### Surface energy and electron affinity of films with (11-20) faces

The table below lists surface energy and electron affinity for 16 films with (11-20) faces. All values were calculated with r2SCAN in VASP.

```
crystal	crystal structure	film	surface energy (J/m²)	electron affinity (eV)
SnPbSe2(11-20)	R-3m	4.3 Å	0.173	3.3
ZnHgSeS(11-20)	P3m1	4.1 Å	0.227	3.8
Rb2PdC2(11-20)	P-3m1	10.7 Å	0.338	0.9
In4CdSb4S(11-20)	R3m	6.8 Å	0.424	4.3
Ga2BAs3(11-20)	P3m1	3.9 Å	0.440	3.7
MgCdSe2(11-20)	R3m	10.8 Å	0.451	3.9
MnZnS2(11-20)	P3m1	5.8 Å	0.546	3.9
GaInAs2(11-20)	P3m1	6.2 Å	0.551	4.3
Si3Ge2C(11-20)	P3m1	3.6 Å	0.590	4.4
Ga2BSbAs2(11-20)	P3m1	3.9 Å	0.592	3.8
Cd2SeS(11-20)	R-3m	7.8 Å	0.598	4.8
Al3As2P(11-20)	P3m1	4.0 Å	0.723	3.6
CaCd2P2(11-20)	P-3m1	4.3 Å	0.776	3.4
SrBi2O6(11-20)	P-31m	8.4 Å	1.082	6.0
MgO(11-20)	wurtzite	6.6 Å	1.576	2.2
LiNbO2(11-20)	P6_3/mmc	5.7 Å	2.362	2.6
```

- LiNbO2(11-20) shows the highest surface energy in the table, at 2.362 J/m², while SnPbSe2(11-20) shows the lowest, at 0.173 J/m².
- Here the electron affinity and the surface energy appear largely unrelated.
- The 3 crystals that contain oxygen have a mean surface energy of 1.673 J/m², compared with 0.495 J/m² for the rest.